The densities of 19 crystals of two elements were calculated with B3LYP in VASP 6.6.1, and the results are collected in the following table. No calculation is needed for the mean atomic mass, which follows from the composition given by the formula.

```
crystal            density (g/cm³)  mean atomic mass (u)
PbTe (rock salt)               7.5                167.40
PbS (WC type)                  7.0                119.63
PbS (rock salt)                7.1                119.63
WS (CsCl type)                12.9                107.95
InAs (WC type)                 5.2                 94.87
HfB (rock salt)               11.0                 94.65
EuS (rock salt)                5.5                 92.01
BaS (rock salt)                4.1                 84.70
CdS (wurtzite)                 4.5                 72.23
BeTe (rock salt)               5.6                 68.31
TiSe (CsCl type)               6.2                 63.42
NbSi (CsCl type)               6.2                 60.50
ZnS (zinc blende)              3.9                 48.72
GaN (zinc blende)              5.9                 41.87
AlFe (CsCl type)               5.8                 41.41
ScS (rock salt)                3.5                 38.51
NaCl (rock salt)               2.1                 29.22
LiCl (rock salt)               2.0                 21.20
BeS (zinc blende)              2.3                 20.54
```

No crystal in the table exceeds the density of WS (12.9 g/cm³), and none falls below that of LiCl (2.0 g/cm³). A higher density is, for most entries, accompanied by a higher mean atomic mass. GaN and BaS run counter to this tendency. With 5.9 g/cm³, GaN has a higher density than BaS with 4.1 g/cm³, but a lower mean atomic mass: 41.87 u compared with 84.70 u. That BaS is less dense than GaN while having heavier atoms is explained by the greater room its atoms occupy, with a volume per atom of 34.7 Å³ against 11.8 Å³. Density is mean atomic mass divided by volume per atom, so this is the whole explanation. The comparison of TiSe with InAs also departs from the trend. Although the density of TiSe is higher (6.2 g/cm³ compared with 5.2 g/cm³), its mean atomic mass of 63.42 u is lower than the 94.87 u found for InAs. InAs has heavier atoms than TiSe but is nonetheless less dense. The reason is the volume per atom, which is 30.1 Å³ for InAs and 17.1 Å³ for TiSe. The larger volume more than compensates for the heavier atoms. For the crystals that belong to the CsCl type, 4 in number, the density averages 7.8 g/cm³. The others average 5.1 g/cm³.